This entry collects the volume per atom and effective electron mass of 7 crystals that contain titanium. The values are results of PBEsol calculations performed with Quantum ESPRESSO. The mean atomic mass given in the table is determined by the composition alone and does not derive from the calculations.

```
crystal,volume per atom (Å³),mean atomic mass (u),electron mass (mₑ)
ZrTiSn2O6 (Pmm2),13.5,47.25,0.3
BaSrTi2O6 (Fm-3m),12.2,41.67,0.5
BaSr2Ti3O9 (Cmmm),12.1,40.01,0.6
Ti2SN2 (Cmc2_1),17.6,31.16,1.0
LaTiAlSnO6 (F-43m),11.3,42.85,1.3
TiSi2GeO8 (Imm2),8.8,25.39,1.3
Li4ZrTiSi2O10 (P4mm),10.5,21.28,1.9
```

Of the crystals in the table, Li4ZrTiSi2O10 has the largest effective electron mass, at 1.9 mₑ, and ZrTiSn2O6 the smallest, at 0.3 mₑ. Crystals with a larger volume per atom tend, on the whole, to have a smaller effective electron mass. An exception is found in Ti2SN2 and BaSrTi2O6. The volume per atom of Ti2SN2 is larger (17.6 Å³ against 12.2 Å³), but its effective electron mass, at 1.0 mₑ, is larger than that of BaSrTi2O6, at 0.5 mₑ.